### Crystals of space group P4/mmm: densities of states near the Fermi level

Here are calculated densities of states near the Fermi level for 10 crystals of space group P4/mmm. The calculations were done with r2SCAN in GPAW. Mean atomic masses are not from the calculations but from the formulas.

| crystal | DOS within 0.2 eV of the Fermi level (states/eV per atom) | mean atomic mass (u) |
|---|---|---|
| Ba2TaAsO6 | 0.0 | 62.65 |
| Sr2NbBiO6 | 0.1 | 57.31 |
| Sr2TiVO6 | 0.2 | 37.00 |
| Al2Ir | 0.3 | 82.06 |
| LaInN2 | 0.3 | 70.44 |
| YAl2InAs4 | 0.3 | 69.67 |
| LaGa5Co | 0.3 | 78.07 |
| LuPb2AsSe6 | 0.7 | 113.81 |
| HfWO4 | 0.7 | 71.05 |
| TaRu3W4 | 0.9 | 152.44 |

The highest density of states near the Fermi level in the table belongs to TaRu3W4 (0.9 states/eV per atom), the lowest to Ba2TaAsO6 (0.0 states/eV per atom). I see a general tendency for a higher density of states near the Fermi level to go with a higher mean atomic mass. One exception is Sr2TiVO6: its density of states near the Fermi level is higher than that of Ba2TaAsO6 (0.2 states/eV per atom against 0.0 states/eV per atom), yet its mean atomic mass is lower (37.00 u against 62.65 u). I also found HfWO4 and Al2Ir going against it. With 0.7 states/eV per atom against 0.3 states/eV per atom, HfWO4 has a higher density of states near the Fermi level than Al2Ir, while its mean atomic mass of 71.05 u is lower than that of Al2Ir, which is 82.06 u.